## Crystals of four elements: longitudinal speed of sound, formation energy and elastic constant C13

For 12 crystals of four elements, the longitudinal speed of sound, formation energy and elastic constant C13 were calculated with MACE-MPA-0, using MACE. The results are gathered in the table below.

```
crystal	longitudinal speed of sound (km/s)	formation energy (eV/atom)	C13 (GPa)
Y2AlGa2N5 (R-3m)	6.568	-0.804	86
LaYAl2O6 (R3)	6.786	-3.219	83
Mg2AlAgS4 (I-42m)	5.357	-1.103	51
ZrTaSiC (P4/mmm)	5.950	-0.242	56
TaNbVC3 (I4mm)	7.826	-0.520	142
Ti3Nb3C2N4 (P3m1)	8.309	-1.174	206
Ba2Hf3PbO9 (P4/mmm)	5.745	-3.252	94
In6As3P2N (P31m)	4.175	-0.138	37
SmYCuO4 (I4mm)	5.759	-2.793	70
AlGaIn2As4 (P-42m)	4.363	-0.311	50
Sr3Zr2RuO9 (P4/mmm)	6.920	-2.857	84
Ni6Ru2Si3Ge (P3m1)	5.449	-0.392	132
```

The elastic constant C13 of Ti3Nb3C2N4, 206 GPa, is the highest in the table, while that of In6As3P2N, 37 GPa, is the lowest. If we compare the longitudinal speed of sound with the elastic constant C13, we see a general tendency for a higher longitudinal speed of sound to come with a higher elastic constant C13. The tendency is not without exceptions. Compare LaYAl2O6 with Ni6Ru2Si3Ge: the longitudinal speed of sound of LaYAl2O6, 6.786 km/s, is higher than the 5.449 km/s of Ni6Ru2Si3Ge, and yet the elastic constant C13 of LaYAl2O6, 83 GPa, is lower than that of Ni6Ru2Si3Ge, 132 GPa. Mg2AlAgS4 and Ni6Ru2Si3Ge have nearly the same longitudinal speed of sound (5.357 km/s and 5.449 km/s), but clearly different elastic constants C13: 51 GPa and 132 GPa.